# Crystals that contain fluorine, with calculated density, mean nearest-neighbour distance, band gap and net spin moment per atom

Each row of the table is one of 12 crystals that contain fluorine, and the columns give its density, mean nearest-neighbour distance, band gap and net spin moment per atom. The numbers were calculated in GPAW 26.7.0 with PBEsol.

| crystal | density (g/cm³) | mean nearest-neighbour distance (Å) | band gap (eV) | net moment per atom (μB) |
|---|---|---|---|---|
| TiF3 (ReO3 type) | 2.92 | 1.95 | 0.0 | 0.250 |
| CsRbMnF6 (F-43m) | 3.89 | 2.11 | 2.6 | 0.333 |
| CrSnF6 (R-3) | 3.94 | 1.96 | 0.0 | 0.465 |
| NaVMnF6 (P4_2nm) | 3.50 | 2.00 | 0.0 | 0.778 |
| K4Mg3NiF12 (Im-3m) | 3.37 | 2.16 | 1.8 | 0.100 |
| K2MgNiF6 (P4/mmm) | 3.58 | 2.16 | 0.8 | 0.200 |
| GaCuF4 (R-3m) | 5.35 | 2.06 | 0.0 | 0.018 |
| KCrF3 (cubic perovskite) | 3.51 | 2.23 | 0.0 | 0.800 |
| Cs4CdNi3F12 (R-3m) | 5.32 | 2.23 | 1.1 | 0.300 |
| NiF2 (rutile) | 4.91 | 1.98 | 1.1 | 0.000 |
| Cs2NaNiF6 (Fm-3m) | 4.83 | 2.18 | 0.0 | 0.100 |
| KCoF3 (P4/mmm) | 3.93 | 2.18 | 0.0 | 0.000 |

In this table the density and the mean nearest-neighbour distance show no clear relation.